### Results for crystals of space group R3, volume per atom, band gap and formation energy

Here are calculated values for 7 crystals of space group R3, covering volume per atom, band gap and formation energy, obtained with LDA using CP2K 2026.2. The mean atomic mass column comes straight from the chemical formula rather than from the calculations.

```
crystal,mean atomic mass (u),volume per atom (Å³),band gap (eV),formation energy (eV/atom)
Sc2AlGaO6,28.3,9.9,4.88,-3.30
Sc2AlGaS6,37.9,18.7,1.36,-1.51
Sc2AlGaSe6,66.0,22.1,0.67,-1.18
AlGa2InSe6,75.5,21.7,0.00,-0.53
Co3MoSi3Ge,53.7,11.8,0.00,-0.35
Si7C,26.1,15.3,0.00,0.26
Si5Ge2PbC4,45.1,14.1,0.27,0.36
```

The series Sc2AlGaO6 4.88 eV, Sc2AlGaS6 1.36 eV, Sc2AlGaSe6 0.67 eV changes only one element, moving down a group, and the band gap decreases each time. Crystals with a higher formation energy tend to have a smaller band gap, though the trend is not strict.

The trend breaks for Si5Ge2PbC4 relative to AlGa2InSe6, where a higher formation energy (0.36 eV/atom rather than −0.53 eV/atom) comes with a band gap that is larger, namely 0.27 eV rather than 0.00 eV. Splitting the table, the 3 crystals that contain scandium come to a mean band gap of 2.30 eV, and the others to 0.07 eV.